Calculated static permittivity, effective hole mass and minimum direct gap for 16 crystals that contain bromine are tabulated here. Method: PBEsol, program: VASP 6.6.1.

| crystal | structure | static relative permittivity | hole mass (mₑ) | minimum direct gap (eV) |
|---|---|---|---|---|
| LiBr | wurtzite | 5 | 1.048 | 4.83 |
| Na5BrCl4 | R-3m | 6 | 1.171 | 4.14 |
| Na3BrCl2 | P-3m1 | 6 | 1.146 | 4.17 |
| Na4BrCl3 | Pm-3m | 6 | 1.145 | 4.74 |
| Na3BrCl2 | P-6m2 | 6 | 1.051 | 3.85 |
| Cs2IBrO6 | Cm | 7 | 1.175 | 3.08 |
| CaBrCl | Cmmm | 7 | 1.970 | 4.71 |
| CaBrCl | P2/m | 7 | 2.053 | 4.72 |
| Cs2IBr | P4/mmm | 8 | 0.740 | 3.99 |
| NaBrO3 | R3m | 8 | 0.921 | 3.30 |
| CsMgBr3 | P6_3/mmc | 9 | 1.256 | 4.09 |
| K3Mo2BrO7 | P6_3/mmc | 10 | 6.997 | 3.12 |
| Ca2PBr | R-3m | 13 | 0.665 | 1.70 |
| Ag3BrCl2 | I4/mmm | 14 | 0.502 | 2.24 |
| Cs2AgBiBr6 | Fm-3m | 15 | 0.347 | 2.22 |
| Cs2LiBiBr6 | Fm-3m | 16 | 1.428 | 3.24 |

In most cases a higher static permittivity comes with a smaller minimum direct gap. The comparison between CsMgBr3 and Cs2IBrO6 breaks the pattern. The static permittivity is 9 for CsMgBr3 and 7 for Cs2IBrO6, but the minimum direct gap of CsMgBr3, 4.09 eV, is larger than the 3.08 eV found for Cs2IBrO6.